## Calculated density of states near the Fermi level and defect formation energy for point defects in crystals that contain palladium

These 14 point defects in crystals that contain palladium are listed with their density of states near the Fermi level and defect formation energy, which we calculated with PBE in VASP 6.6.1.

| crystal | crystal structure | defect | DOS within 0.4 eV of the Fermi level (states/eV per atom) | defect formation energy (eV) |
|---|---|---|---|---|
| GdPdRuSi2 | I-4m2 | Si-on-Pd antisite, cell of 25 atoms | 0.562 | 1.845 |
| SrPd2 | cubic Laves | Sr vacancy, cell of 23 atoms | 0.451 | −0.242 |
| PdTeSe | P3m1 | H interstitial, cell of 28 atoms | 0.427 | 0.706 |
| Fe2Ni2PdPt3 | Cmmm | Fe-on-Ni antisite, cell of 32 atoms | 0.933 | −0.035 |
| LiPd2Sb | Heusler | Li-on-Pd antisite, cell of 32 atoms | 0.426 | −0.121 |
| PdPt3Si4 | Pm | Si vacancy (site 2 of 4), cell of 31 atoms | 0.241 | 0.525 |
| CuPdIr2B2 | Cc | Ir-on-B antisite (next to 1 Cu, 4 Ir and 2 Pd), cell of 24 atoms | 0.480 | 5.155 |
| Pd2Pt2Si3Ge | Pm | Pd vacancy (next to 2 Ge, 4 Pt and 4 Si), cell of 31 atoms | 0.284 | 1.397 |
| Ni2PdPtSi4 | Pm | Si-on-Pt antisite, cell of 32 atoms | 0.352 | 2.973 |
| NiPd | R-3m | Ni-on-Pd antisite, cell of 32 atoms | 1.504 | 0.144 |
| Ni3Pd2Pt3Si4 | Pm | Pt-on-Ni antisite (4-fold site), cell of 24 atoms | 0.210 | −0.072 |
| PdPtTe2Se2 | Pm | Te-on-Pd antisite, cell of 24 atoms | 0.406 | 1.436 |
| LaPd2As2 | I4/mmm | La interstitial, cell of 26 atoms | 0.378 | 2.697 |
| Pd3Pb2As | R-3m | Pb-on-Pd antisite, cell of 24 atoms | 0.410 | 1.378 |

The highest density of states near the Fermi level belongs to the Ni-on-Pd antisite in NiPd, at 1.504 states/eV per atom, and the lowest density of states near the Fermi level to the Pt-on-Ni antisite in Ni3Pd2Pt3Si4, at 0.210 states/eV per atom. There is no clear pattern between defect formation energy and density of states near the Fermi level across these crystals. For the 4 crystals that contain nickel, the mean density of states near the Fermi level comes to 0.750 states/eV per atom. The others average 0.406 states/eV per atom. The defects are neutral, and their energies refer to atoms exchanged with the pure elements.